## Comparison of density of states near the Fermi level, outward shift of the neighbours and maximum shift of a host atom across point defects in crystals that contain hafnium

The following values of density of states near the Fermi level, outward shift of the neighbours and maximum shift of a host atom were computed for 14 point defects in crystals that contain hafnium. All calculations were performed with PBEsol in VASP.

```
crystal    crystal structure                                               defect  DOS within 0.4 eV of the Fermi level (states/eV per atom)  mean outward shift of neighbours (Å)  max. shift of a host atom (Å)
HfCo4Mo                F-43m                  Co-on-Mo antisite, cell of 24 atoms                                                      1.564                                   0.0                          0.118
Hf4CN3                 Pm-3m                    N-on-C antisite, cell of 32 atoms                                                      0.281                                   0.0                          0.019
ZrHf3N4               P4/mmm  N vacancy (next to 2 Hf and 4 Zr), cell of 31 atoms                                                      0.302                                   0.0                          0.055
HfTi3C2N2               Pmmm  N vacancy (next to 2 Hf and 4 Ti), cell of 31 atoms                                                      0.282                                   0.1                          0.102
Hf2S                P6_3/mmc                          S vacancy, cell of 23 atoms                                                      0.482                                  -0.1                          0.086
HfTaNb2N4               P3m1           Nb vacancy (site 2 of 2), cell of 31 atoms                                                      0.290                                   0.1                          0.077
HfCo2Si2              I4/mmm                         Hf vacancy, cell of 24 atoms                                                      0.528                                   0.0                          0.075
HfTaC2                P4/mmm  C vacancy (next to 2 Hf and 4 Ta), cell of 31 atoms                                                      0.243                                   0.1                          0.131
ZrHfN2                 P-3m1                         Hf vacancy, cell of 31 atoms                                                      0.267                                   0.1                          0.103
HfNi5                  F-43m   Hf-on-Ni antisite (16-fold site), cell of 24 atoms                                                      0.845                                   0.0                          0.149
Zr2Hf3N5                R-3m            N vacancy (site 1 of 3), cell of 29 atoms                                                      0.301                                   0.1                          0.061
HfW2             cubic Laves                   Hf-on-W antisite, cell of 24 atoms                                                      0.511                                   0.0                          0.044
Hf2TaNbN4               P3m1           Hf vacancy (site 2 of 2), cell of 31 atoms                                                      0.304                                   0.1                          0.064
Hf2NbC3               I4/mmm                         Hf vacancy, cell of 29 atoms                                                      0.264                                   0.1                          0.117
```

- At one end of the range lies the Co-on-Mo antisite in HfCo4Mo, whose density of states near the Fermi level of 1.564 states/eV per atom is the highest in the table. At the other end lies the C vacancy in HfTaC2, with 0.243 states/eV per atom.
- On the whole, a larger outward shift of the neighbours is accompanied by a lower density of states near the Fermi level, though some exceptions occur.
- If the Hf vacancy in Hf2TaNbN4 is compared with the N-on-C antisite in Hf4CN3, the tendency is seen to be reversed. The outward shift of the neighbours of the Hf vacancy in Hf2TaNbN4 (0.1 Å) is larger than that of the N-on-C antisite in Hf4CN3 (0.0 Å), whereas its density of states near the Fermi level (0.304 states/eV per atom) is higher than that of the N-on-C antisite in Hf4CN3 (0.281 states/eV per atom).
- The 7 crystals that contain nitrogen have a mean density of states near the Fermi level of 0.290 states/eV per atom, whereas the mean for the others is 0.634 states/eV per atom.